# Films that contain zinc: mean nearest-neighbour distance and surface energy

The table lists 10 films that contain zinc with their mean nearest-neighbour distance and surface energy. Every value comes from my PET-MAD-S 1.6 calculations in UPET 0.3.1.

<table>
<tr><th>crystal</th><th>crystal structure</th><th>film</th><th>mean nearest-neighbour distance (Å)</th><th>surface energy (J/m²)</th></tr>
<tr><td>HgZnTe2(11-20)</td><td>R3m</td><td>11.3 Å</td><td>2.67</td><td>0.23</td></tr>
<tr><td>ZnSnSbAs(11-20)</td><td>R3m</td><td>6.4 Å</td><td>2.56</td><td>0.59</td></tr>
<tr><td>Zn2As3I(001)</td><td>C2/c</td><td>3.9 Å</td><td>2.54</td><td>0.35</td></tr>
<tr><td>Mg4ZnS5(100)</td><td>C2/m</td><td>21.2 Å</td><td>2.48</td><td>1.27</td></tr>
<tr><td>Zn5Te2Se3(100)</td><td>Imm2</td><td>6.2 Å</td><td>2.44</td><td>0.41</td></tr>
<tr><td>Zn4CdSe5(100)</td><td>I-4m2</td><td>8.2 Å</td><td>2.43</td><td>0.41</td></tr>
<tr><td>MgZnHgS3(11-20)</td><td>P3m1</td><td>7.9 Å</td><td>2.36</td><td>0.42</td></tr>
<tr><td>MgZnO2(11-20)</td><td>P3m1</td><td>6.6 Å</td><td>1.90</td><td>1.34</td></tr>
<tr><td>ZnAlInO4(11-20)</td><td>R3m</td><td>8.2 Å</td><td>1.90</td><td>1.31</td></tr>
<tr><td>ZnGeN2(11-20)</td><td>P3m1</td><td>8.0 Å</td><td>1.84</td><td>1.32</td></tr>
</table>

MgZnO2(11-20) comes out on top in surface energy at 1.34 J/m², while HgZnTe2(11-20) sits at the bottom with 0.23 J/m². I see a general trend: a larger mean nearest-neighbour distance usually comes with a lower surface energy. I'd point out ZnSnSbAs(11-20) and Zn5Te2Se3(100) as a counterexample. ZnSnSbAs(11-20) has a mean nearest-neighbour distance of 2.56 Å and Zn5Te2Se3(100) one of 2.44 Å, while their surface energies are 0.59 J/m² and 0.41 J/m², so the surface energy of ZnSnSbAs(11-20) is higher.